# Comparing densities across crystals of two elements

This table lists the densities of 13 crystals of two elements. The values were calculated with PBE in the unnamed plane-wave code. The mean atomic mass depends only on the chemical formula. It is therefore not a calculated property.

```
crystal    structure  density (g/cm³)  mean atomic mass (u)
BN         rock salt              3.8                 12.41
NaBe2    cubic Laves              1.7                 13.67
B3As              P1              3.8                 26.84
Al4Cl           Cmmm              2.1                 28.68
Si4S          P4/mmm              2.7                 28.88
NiSi2         P4/nmm              4.9                 38.29
ZrO2        I4_1/amd              4.7                 41.07
FeNi2       fluorite              7.3                 57.74
BaP           P6/mmm              3.3                 84.15
MoGe       rock salt              8.2                 84.29
BiC          WC type             10.3                110.50
PtS        NiAs type             11.2                113.57
PbS          WC type              7.2                119.63
```

Crystals with a higher density tend to have a higher mean atomic mass as well. This is a general trend and not a strict rule. One exception can be seen when BN is compared with Al4Cl. BN has the higher density, 3.8 g/cm³ against 2.1 g/cm³. But its mean atomic mass is lower, 12.41 u against 28.68 u. The atoms of Al4Cl are heavier, but Al4Cl is still less dense than BN. The reason is that its atoms take up more room. The volume per atom is 22.56 Å³ for Al4Cl and 5.37 Å³ for BN. Density is mean atomic mass divided by volume per atom, so the larger volume decides it. Another case is NiSi2 compared with BaP. Here NiSi2 has 4.9 g/cm³ for the density and BaP has 3.3 g/cm³. For the mean atomic mass, the value of NiSi2 is 38.29 u and that of BaP is 84.15 u. This means that NiSi2 has the higher density but a lower mean atomic mass. BaP is less dense than NiSi2. This happens although the atoms of BaP are heavier. Its volume per atom of 41.75 Å³ is larger than the 12.94 Å³ of NiSi2. That volume difference is the whole explanation. FeNi2 has a density of 7.3 g/cm³, and PbS has 7.2 g/cm³. These are nearly the same. Their values of mean atomic mass, 57.74 u and 119.63 u, are clearly different. Of all crystals in the table, PtS has the highest density, at 11.2 g/cm³. NaBe2 has the lowest density, at 1.7 g/cm³.